This table collects 14 crystals that contain cadmium together with their net spin moments per atom. The values come from calculations with r2SCAN, run in VASP 6.6.1. Before these calculations, the crystal structures had been relaxed with a different method, PBE+U. The mean atomic mass in the table is not a result of the calculations. It follows directly from the chemical formula.

| crystal | net moment per atom (μB) | mean atomic mass (u) |
|---|---|---|
| Li2VCdF7 (Imma) | 0.18 | 28.2 |
| V2CdP2O10 (Fdd2) | 0.13 | 29.1 |
| Li2CdFeO3 (P4_2/mnm) | 0.00 | 32.9 |
| LiCdNi2F7 (Imma) | 0.00 | 33.6 |
| Mn6CrCdO12 (R-3) | 1.30 | 34.3 |
| MnCrCd2F10 (P2_1/c) | 0.50 | 37.3 |
| CdFeCoF6 (C2/c) | 0.78 | 37.9 |
| VMnCdO4 (Cmcm) | 0.57 | 40.3 |
| CdCoF4 (I4_1/a) | 0.00 | 41.2 |
| Rb4CdNi3F12 (R-3m) | 0.30 | 42.9 |
| BaCdNi4O8 (Imm2) | 0.00 | 43.8 |
| Rb2CdCoF6 (Cmmm) | 0.30 | 45.6 |
| CdFeAg2F7 (Imma) | 0.00 | 47.0 |
| Ta2Cd2Ni2O9 (P-3c1) | 0.27 | 56.5 |

If you compare the mean atomic mass with the net spin moment per atom, no clear pattern shows up in this table. We can split the table into two groups: 3 crystals that contain manganese, with a mean net spin moment per atom of 0.79 μB, and the rest, with a mean of 0.18 μB. A word of caution: whether all of these crystals can be made is not something these calculations can show. Some of them are only on paper.